The table below covers 10 films that contain silicon. For each one it gives the ionisation energy and minimum direct gap as I computed them with PBE+D3 in CP2K. I took the crystal structures from an earlier relaxation with PBE and did not relax them again.

| crystal | crystal structure | film | ionisation energy (eV) | minimum direct gap (eV) |
|---|---|---|---|---|
| SiO2(010) | Pna2_1 | 10.7 Å | 8.131 | 4.056 |
| SiGeO4(001) | P2_1 | 21.4 Å | 8.176 | 2.661 |
| ZnSiAsP(11-20) | R3m | 3.9 Å | 4.921 | 0.631 |
| Li4SiGeS6(010) | Cm | 5.9 Å | 5.822 | 2.462 |
| SnSiO4(100) | P-42_1m | 4.5 Å | 8.057 | 2.601 |
| Si2CN4(100) | Aea2 | 13.8 Å | 6.766 | 3.734 |
| Si3N4(0001) | P6_3/m | 7.3 Å | 5.874 | 1.970 |
| SrAl2Si2(10-11) | P-3m1 | 6.5 Å | 4.266 | 0.244 |
| Si2GeC(110) | Pmc2_1 | 15.1 Å | 4.867 | 0.718 |
| SiCO4(010) | Cc | 3.9 Å | 8.178 | 6.053 |

SiCO4(010) has the largest minimum direct gap in the table at 6.053 eV, and SrAl2Si2(10-11) has the smallest minimum direct gap at 0.244 eV. In general, the minimum direct gap and the ionisation energy go up together here. Where the minimum direct gap is larger, the ionisation energy tends to be higher too. I'd point to SiO2(010) and SiGeO4(001) as one exception. The minimum direct gap is 4.056 eV for SiO2(010) and 2.661 eV for SiGeO4(001), while the ionisation energy is 8.131 eV for SiO2(010) and 8.176 eV for SiGeO4(001), so the ionisation energy of SiO2(010) is lower despite its larger minimum direct gap.